## Crystals that contain niobium compared by mean nearest-neighbour distance and density

The table lists the mean nearest-neighbour distance and density of 9 crystals that contain niobium, calculated with PBEsol in VASP.

```
crystal     structure  mean nearest-neighbour distance (Å)  density (g/cm³)
TiNb2WO8           Cm                                 1.92             6.06
TaNbN2           Pmma                                 2.19            12.00
ZrTaNb2W2        Pmma                                 2.81            12.53
HfNb7N8          P2/m                                 2.17             9.20
NbVWSi6          Fmm2                                 2.59             6.79
Hf2TaNbRe2       C2/m                                 2.80            15.39
TaNbVCN2         Amm2                                 2.06             9.47
Ta3NbO8          C2/m                                 2.01             9.05
Ti5NbC3N3          Cm                                 2.11             5.78
```

The density ranges from 5.78 g/cm³ for Ti5NbC3N3 to 15.39 g/cm³ for Hf2TaNbRe2. A larger mean nearest-neighbour distance usually goes together with a higher density in this table.

The trend is broken by NbVWSi6 and TaNbVCN2. With 2.59 Å, NbVWSi6 has a larger mean nearest-neighbour distance than TaNbVCN2 with 2.06 Å, but the density of NbVWSi6 (6.79 g/cm³) is lower than that of TaNbVCN2 (9.47 g/cm³). Averaged over the 5 crystals that contain tantalum, the density is 11.69 g/cm³, compared with 6.96 g/cm³ for the remaining crystals.